### How crystals of space group Cm compare in density and mean nearest-neighbour distance

For 9 crystals of space group Cm, we calculate the density and mean nearest-neighbour distance with PBE+D3(BJ), running the calculations in VASP 6.6.1, and collect the results in the table below. The formula alone fixes the mean atomic mass, so this column is not a computed result.

| crystal | density (g/cm³) | mean nearest-neighbour distance (Å) | mean atomic mass (u) |
|---|---|---|---|
| InCuI3Br | 5.586 | 2.724 | 106.5 |
| TiSn2Se5S | 5.582 | 2.599 | 79.1 |
| Hf3Ta2Se8S2 | 7.902 | 2.579 | 106.2 |
| Hf3TiSe7S | 7.025 | 2.563 | 97.3 |
| GaIn2Se2S | 5.093 | 2.531 | 81.6 |
| W4Se7S | 9.336 | 2.503 | 110.0 |
| HfTiSe2S2 | 5.854 | 2.490 | 74.7 |
| NbWSn2S8 | 5.199 | 2.442 | 64.2 |
| MgZn2Si3N6 | 4.230 | 1.779 | 26.9 |

The density ranges from 4.230 g/cm³ for MgZn2Si3N6 up to 9.336 g/cm³ for W4Se7S. Where the mean atomic mass is higher, the density tends to be higher too. With a mean atomic mass of 106.5 u, InCuI3Br outranks Hf3TiSe7S at 97.3 u. Its density, however, comes out lower: 5.586 g/cm³ for InCuI3Br against 7.025 g/cm³ for Hf3TiSe7S. Why is InCuI3Br less dense than Hf3TiSe7S when its atoms are heavier? Its volume per atom of 31.7 Å³ exceeds the 23.0 Å³ of Hf3TiSe7S, and since density is mean atomic mass divided by volume per atom, this accounts for it. The mean atomic mass barely separates InCuI3Br (106.5 u) from Hf3Ta2Se8S2 (106.2 u). The density does, with 5.586 g/cm³ against 7.902 g/cm³. On average, the density comes to 6.799 g/cm³ for the 6 crystals that contain selenium and to 5.005 g/cm³ for the rest.

Whether every one of these crystals can be made is a question such calculations leave open. Some exist only on paper.